### Mean nearest-neighbour distance and formation energy of crystals that contain hafnium

The mean nearest-neighbour distance and formation energy given here for 17 crystals that contain hafnium are results of PBEsol calculations carried out with VASP.

<table>
<tr><th>crystal</th><th>structure</th><th>mean nearest-neighbour distance (Å)</th><th>formation energy (eV/atom)</th></tr>
<tr><td>ZrHf</td><td>R-3m</td><td>3.138</td><td>0.06</td></tr>
<tr><td>CaLa2HfZn4</td><td>R-3m</td><td>2.972</td><td>-0.16</td></tr>
<tr><td>SrHfBr2</td><td>P-3m1</td><td>2.920</td><td>-0.81</td></tr>
<tr><td>CaHfTe3</td><td>Pnma</td><td>2.897</td><td>-1.06</td></tr>
<tr><td>Hf4Tl2Sn</td><td>Cmmm</td><td>2.842</td><td>0.00</td></tr>
<tr><td>HfNb3Ge4</td><td>Pmmn</td><td>2.645</td><td>-0.35</td></tr>
<tr><td>Sc3ZrHf4Si4Ge4</td><td>Cm</td><td>2.605</td><td>-0.86</td></tr>
<tr><td>HfNi4W</td><td>C2/m</td><td>2.506</td><td>-0.28</td></tr>
<tr><td>Ba2Hf2N3F3</td><td>P-4m2</td><td>2.269</td><td>-2.39</td></tr>
<tr><td>Hf7CN6</td><td>R-3m</td><td>2.247</td><td>-1.86</td></tr>
<tr><td>BaHf2O5</td><td>C2/m</td><td>2.081</td><td>-3.47</td></tr>
<tr><td>Hf2N2O</td><td>P-1</td><td>2.051</td><td>-2.29</td></tr>
<tr><td>Zr2HfMoF12</td><td>R-3m</td><td>2.023</td><td>-3.04</td></tr>
<tr><td>Hf2TiNbO8</td><td>P2</td><td>1.993</td><td>-3.23</td></tr>
<tr><td>HfTi2WO8</td><td>Pmmm</td><td>1.982</td><td>-2.88</td></tr>
<tr><td>HfTiNb2O8</td><td>Cm</td><td>1.974</td><td>-3.01</td></tr>
<tr><td>HfTi3O8</td><td>P2</td><td>1.893</td><td>-3.27</td></tr>
</table>

A tendency is seen for the formation energy to be higher in crystals whose mean nearest-neighbour distance is larger. This does not hold for CaHfTe3 and HfNi4W. The mean nearest-neighbour distance of CaHfTe3 is larger, 2.897 Å against 2.506 Å, while its formation energy is lower, -1.06 eV/atom against -0.28 eV/atom. The mean nearest-neighbour distance ranges from 1.893 Å for HfTi3O8 to 3.138 Å for ZrHf.